Calculated Young's modulus and volume per atom, crystals that contain tungsten

Below are 15 crystals that contain tungsten with their Young's modulus and volume per atom. All values are calculated: SevenNet-0, run in SevenNet.

\begin{tabular}{lrrr}
\hline
crystal & structure & Young's modulus (GPa) & volume per atom (Å³) \\
\hline
W2Mo4Si3C3 & P321 & 185.6 & 12.9 \\
WSiGe & Pmmn & 140.0 & 14.6 \\
WMo7N8 & P2/m & 360.0 & 10.2 \\
HfVW & Imma & 81.0 & 17.4 \\
VWSi2 & Pmc2\_1 & 127.2 & 13.8 \\
Co6WMo & P-6m2 & 201.9 & 11.6 \\
ZrHfRe2W2 & Imm2 & 89.3 & 18.1 \\
Ca2WTeO8 & I-4 & 56.4 & 13.7 \\
WMoSi4 & Cmmm & 165.8 & 13.7 \\
TaCo3Rh3W & P-4m2 & 151.4 & 13.5 \\
Ta3Cr2WC6 & P3 & 103.5 & 11.0 \\
ZrWSi2 & Pmc2\_1 & 132.5 & 16.1 \\
W3Mo2C5 & P-6m2 & 371.2 & 10.5 \\
NbWSi2 & Pmc2\_1 & 139.8 & 15.0 \\
ZrHfW2C4 & C2/m & 237.7 & 11.5 \\
\hline
\end{tabular}

Crystals with a larger volume per atom mostly have a lower Young's modulus. One exception: WMoSi4 has a larger volume per atom than Ta3Cr2WC6, 13.7 Å³ against 11.0 Å³, but its Young's modulus is higher, 165.8 GPa against 103.5 GPa. The volume per atom is largest for ZrHfRe2W2, with 18.1 Å³, and smallest for WMo7N8, with 10.2 Å³. Averaged over the 4 crystals that contain carbon, the volume per atom is 11.5 Å³. For the others it is 14.3 Å³. Some of these crystals exist only on paper. Whether all of them can be made is not something these calculations show.